This table holds the band gaps for 7 crystals of space group C222 that contain phosphorus. None of it is measured: the numbers were computed with PBE, using ABINIT. The mean atomic mass column is taken from the formula, not from any of the runs.

```
crystal        mean atomic mass (u)  band gap (eV)
AlGa2P3                       43.23          1.637
Ga6P5N                        48.93          0.762
Ga3AsP2                       57.67          1.052
Al3In3As4P2                   65.59          0.791
AlGa2In3As4P2                 72.71          0.268
Ga3In3As4P2                   76.27          0.000
Ga3Sb2P                       80.61          0.000
```

- The mean band gap is 0.353 eV among the 3 crystals that contain indium and 0.863 eV among the rest.
- On the whole, the mean atomic mass goes down as the band gap goes up. Expect some exceptions.
- An exception to watch for is Ga3AsP2. Its band gap of 1.052 eV is above the 0.762 eV of Ga6P5N, and still its mean atomic mass (57.67 u) is higher than that of Ga6P5N (48.93 u).